### Mean nearest-neighbour distance and effective hole mass across a set of crystals that contain caesium

The table gives calculated values of the mean nearest-neighbour distance and effective hole mass for 14 crystals that contain caesium. The calculations were done in the unnamed plane-wave code with r2SCAN.

```
crystal,structure,mean nearest-neighbour distance (Å),hole mass (mₑ)
Cs2Pb2IBr5,I4/mmm,3.236,0.2
CsSnBr3,cubic perovskite,3.154,0.1
Cs3RbPb4Br12,Pm,3.108,1.5
Cs2Pb2IBr2Cl3,Pmm2,3.108,0.2
CsRb3Pb4Br12,Pm,3.096,1.5
CsGeBr3,cubic perovskite,3.009,0.1
Cs3La2LuS6,C2/m,2.960,0.8
CsRbPb2Cl6,Pmn2_1,2.953,1.8
CsMgBr3,P6_3/mmc,2.908,1.4
Cs2PtI2Cl2,Cmmm,2.763,2.0
Cs4GeSnICl11,Cm,2.694,1.4
Cs4Au6S5,P31m,2.647,2.6
Cs2YAgF6,Fm-3m,2.413,2.7
CsNbWO6,Imma,2.063,1.6
```

As a rough trend, the effective hole mass is smaller for crystals whose mean nearest-neighbour distance is larger. Cs3RbPb4Br12 departs from this tendency: its mean nearest-neighbour distance is larger than that of Cs3La2LuS6 (3.108 Å against 2.960 Å), yet its effective hole mass is larger (1.5 mₑ against 0.8 mₑ). CsSnBr3 and Cs3RbPb4Br12 have nearly the same mean nearest-neighbour distance (3.154 Å and 3.108 Å), but their effective hole mass is clearly different, 0.1 mₑ for CsSnBr3 and 1.5 mₑ for Cs3RbPb4Br12.